The following table holds calculated Young's modulus, maximum zone-centre phonon frequency without LO shift and elastic constant C33 for 10 crystals of space group R3m that contain phosphorus. SevenNet 0.13.0 was used with SevenNet-0 for all of them.

| crystal | Young's modulus (GPa) | max. phonon at Γ, no LO shift (cm⁻¹) | C33 (GPa) |
|---|---|---|---|
| LaErAsP | 90.84 | 236.55 | 110.81 |
| In4Sb2AsP | 33.59 | 281.01 | 62.85 |
| In7As6P | 46.01 | 291.89 | 67.72 |
| Ga2In5As6P | 54.92 | 297.07 | 76.38 |
| Ga7Sb2P5 | 61.79 | 340.27 | 107.46 |
| Li2Cd2PN | 31.67 | 373.46 | 103.99 |
| Al7Sb2As2P3 | 67.74 | 417.26 | 111.91 |
| Al3InSb2P2 | 54.66 | 423.86 | 85.34 |
| Ga5SbP2N2 | 42.91 | 434.50 | 89.06 |
| Li2Mg2PN | 116.74 | 498.38 | 161.19 |

As a rule, a higher Young's modulus goes with a higher elastic constant C33 in this table. Compare In7As6P with Li2Cd2PN. In7As6P has a Young's modulus of 46.01 GPa, Li2Cd2PN one of 31.67 GPa. Still, In7As6P has a lower elastic constant C33, with 67.72 GPa against 103.99 GPa.

Compare Ga2In5As6P with Ga5SbP2N2. The Young's modulus is 54.92 GPa for Ga2In5As6P and 42.91 GPa for Ga5SbP2N2. Ga2In5As6P thus has the higher Young's modulus. Its elastic constant C33 is nevertheless lower, with 76.38 GPa versus 89.06 GPa. This is another exception. The highest Young's modulus in the table belongs to Li2Mg2PN, at 116.74 GPa. The lowest belongs to Li2Cd2PN, at 31.67 GPa.